Table of shear modulus and transverse speed of sound for crystals of space group I-42m

This table holds calculated values of the shear modulus and transverse speed of sound for 16 crystals of space group I-42m. The calculations were done in VASP at the PBEsol level. It is worth remembering that not all crystals considered here are known to be makeable. Calculations of this kind cannot settle that, and some exist only on paper.

| crystal | shear modulus (GPa) | transverse speed of sound (km/s) |
|---|---|---|
| InCd2AuSe4 | 13 | 1.424 |
| InAgHg2Te4 | 14 | 1.431 |
| Mg2AlAuTe4 | 14 | 1.667 |
| GaInTl2Se4 | 15 | 1.438 |
| HfCu2HgS4 | 16 | 1.565 |
| Mg2GaAgSe4 | 16 | 1.905 |
| GaAgHg2Se4 | 16 | 1.527 |
| InCd2CuS4 | 21 | 2.100 |
| BeAg2SnS4 | 22 | 2.160 |
| Cu2HgSiTe4 | 22 | 1.851 |
| Cu2HgSiSe4 | 25 | 1.981 |
| Zn4TeSe2S | 29 | 2.329 |
| Cu2HgSiS4 | 30 | 2.379 |
| GaInCu2S4 | 31 | 2.578 |
| Ga4SbAs2P | 42 | 2.841 |
| Zr3HfO8 | 76 | 3.226 |

For the shear modulus, the two extremes are Zr3HfO8, at 76 GPa, and InCd2AuSe4, at 13 GPa. Crystals with a higher shear modulus mostly have a higher transverse speed of sound as well, although this is a tendency rather than a strict rule.

An exception appears with GaAgHg2Se4 and Mg2AlAuTe4. The transverse speed of sound of GaAgHg2Se4 is lower (1.527 km/s, against 1.667 km/s for Mg2AlAuTe4), even though GaAgHg2Se4 has the higher shear modulus (16 GPa, against 14 GPa). For Cu2HgSiS4 30 GPa, Cu2HgSiSe4 25 GPa, Cu2HgSiTe4 22 GPa, which differ only in one element from the same group, the shear modulus decreases from each crystal to the next.